My calculations with r2SCAN in GPAW gave the mean nearest-neighbour distance, band gap and formation energy of the 17 crystals of space group C2/c shown in the table. The mean atomic mass follows from the formula of each crystal and was not obtained from the calculations.

| crystal | mean nearest-neighbour distance (Å) | mean atomic mass (u) | band gap (eV) | formation energy (eV/atom) |
|---|---|---|---|---|
| CaC2 | 1.691 | 21.4 | 2.3 | −0.206 |
| TiGe2O6 | 1.762 | 32.1 | 3.7 | −2.242 |
| Ge2SnO6 | 1.778 | 40.0 | 3.0 | −1.742 |
| SiGe2SnO8 | 1.843 | 35.0 | 2.7 | −2.021 |
| MgVF5 | 1.926 | 24.3 | 1.1 | −3.455 |
| Sc2Al2InN5 | 2.099 | 32.9 | 2.0 | −1.298 |
| Na2PbO2 | 2.199 | 57.0 | 2.2 | −1.305 |
| Na3BS3 | 2.247 | 25.1 | 3.0 | −1.146 |
| PtP2 | 2.263 | 85.7 | 0.3 | −0.671 |
| Na3BSeS2 | 2.274 | 31.8 | 2.8 | −1.083 |
| Na3BSe3 | 2.384 | 45.2 | 2.4 | −0.965 |
| Y3InN4 | 2.393 | 54.7 | 1.6 | −1.460 |
| SiGe2 | 2.395 | 57.8 | 0.7 | 0.011 |
| LaNbS4 | 2.455 | 60.0 | 0.8 | −1.647 |
| NaSbS2 | 2.566 | 52.2 | 1.2 | −0.830 |
| LiNbSe3 | 2.575 | 67.4 | 0.0 | −0.907 |
| LaNbSe4 | 2.595 | 91.3 | 0.3 | −1.392 |

At the top of the range for mean nearest-neighbour distance is LaNbSe4 with 2.595 Å, and at the bottom is CaC2 with 1.691 Å. There is a rough trend in the table. The crystals with a higher mean atomic mass usually also have a larger mean nearest-neighbour distance. An example that breaks the pattern is PtP2 compared with NaSbS2. Its mean atomic mass (85.7 u) is higher than that of NaSbS2 (52.2 u), and still its mean nearest-neighbour distance (2.263 Å) is smaller than the 2.566 Å of NaSbS2. The mean atomic mass is almost equal for TiGe2O6 (32.1 u) and Na3BSeS2 (31.8 u). Their mean nearest-neighbour distance, however, differs clearly: 1.762 Å for TiGe2O6 and 2.274 Å for Na3BSeS2.